**Films that contain aluminium: band gap and electron affinity**

This table collects calculated band gap and electron affinity for 13 films that contain aluminium. The calculations were carried out in GPAW with HSE06@PBE. Before these calculations, the structures were relaxed using a different method, LDA.

```
crystal	crystal structure	film	band gap (eV)	electron affinity (eV)
AlGa2In2As5(010)	Cm	6.1 Å	0.848	4.5
AlGa4As5(010)	Cm	8.0 Å	1.656	3.8
Ga3AlAs4(010)	Cm	9.9 Å	1.914	3.6
AlIn2As2P(010)	Cm	8.2 Å	1.933	3.6
LuAl3O6(0001)	–	9 Å, Lu at the surface	2.130	1.2
GaAlP2(11-20)	P3m1	11.5 Å	2.246	3.8
AlGaInN3(001)	P2_1	4.9 Å	2.484	4.1
Al2CO(11-20)	P-6m2	5.1 Å	2.741	2.6
Ga3AlN4(010)	Cm	6.3 Å	3.418	3.2
Al2GaInO6(10-10)	P-3m1	5.4 Å	3.443	4.0
NbAlO4(010)	Cmmm	9.7 Å	3.494	4.7
AlGa3O6(100)	–	12 Å, Al at the surface	4.561	3.5
Al2O3(0001)	R-3c	6.5 Å	6.659	1.4
```

The band gap ranges from 0.848 eV for AlGa2In2As5(010) up to 6.659 eV for Al2O3(0001). For these crystals, the band gap and the electron affinity seem to vary independently of each other. If the table is split into the 4 crystals that contain arsenic and the remainder, the mean band gap is 1.588 eV for the first group and 3.464 eV for the second.